### Crystals that contain gallium: calculated density, electronic permittivity, transverse speed of sound and elastic constant C12

Calculations with PBEsol in VASP provide the density, electronic permittivity, transverse speed of sound and elastic constant C12 of the 7 crystals that contain gallium compiled below.

| crystal | density (g/cm³) | electronic relative permittivity | transverse speed of sound (km/s) | C12 (GPa) |
|---|---|---|---|---|
| Zn2GaPN4 (I-4) | 5.648 | 5.505 | 4.31 | 140.65 |
| Al2GaInN4 (P-42m) | 5.170 | 5.712 | 4.24 | 143.10 |
| Sc3GaN4 (P-43m) | 4.002 | 6.703 | 3.38 | 136.85 |
| ZnGa4CdO8 (F-43m) | 6.317 | 4.389 | 3.20 | 152.38 |
| YGaIn2O6 (P-6m2) | 6.142 | 4.702 | 2.80 | 162.09 |
| YGaN2 (R-3m) | 6.564 | 9.053 | 2.63 | 145.98 |
| ZnAlGaSe4 (I-4) | 4.811 | 7.232 | 2.31 | 29.42 |

In most cases, the density is higher where the elastic constant C12 is higher. YGaIn2O6 and YGaN2 run counter to this trend. The elastic constant C12 is 162.09 GPa for YGaIn2O6 and 145.98 GPa for YGaN2, whereas the density is 6.142 g/cm³ and 6.564 g/cm³, so that the density of YGaIn2O6 is lower despite its higher elastic constant C12.